Calculated elastic constant C13, elastic constant C33 and Debye temperature for crystals that contain tellurium

For 12 crystals that contain tellurium, elastic constant C13, elastic constant C33 and Debye temperature were calculated with PBEsol using VASP. The results are listed below.

| crystal | structure | C13 (GPa) | C33 (GPa) | elastic Debye temperature (K) |
|---|---|---|---|---|
| GaHgSbTe | R3m | 29.08 | 91 | 185 |
| BeCd2Te3 | P3m1 | 31.29 | 90 | 187 |
| In3CuP2Te2 | P-4m2 | 46.75 | 80 | 236 |
| HgZnTe2 | R3m | 29.61 | 80 | 169 |
| Pb3TeSeS | P3m1 | 40.84 | 74 | 204 |
| MgPb3Te2Se2 | R3m | 39.20 | 73 | 198 |
| MgCd3Te2Se2 | P3m1 | 31.90 | 72 | 170 |
| Mg2HgTe2S | P3m1 | 27.88 | 68 | 177 |
| Na2Ag2TeSe | P4mm | 27.29 | 57 | 193 |
| Al2HgTe4 | P-42m | 23.02 | 44 | 178 |
| Tl2Te5 | I4/m | 9.81 | 44 | 125 |
| RbBiTe2 | R-3m | 19.05 | 44 | 156 |

In most pairs of crystals, the one with the higher Debye temperature also has the higher elastic constant C13. Na2Ag2TeSe and MgCd3Te2Se2 do not fit this pattern. Debye temperature is higher for Na2Ag2TeSe (193 K against 170 K), while its elastic constant C13 is lower (27.29 GPa against 31.90 GPa). The highest Debye temperature in the table belongs to In3CuP2Te2 at 236 K, the lowest to Tl2Te5 at 125 K.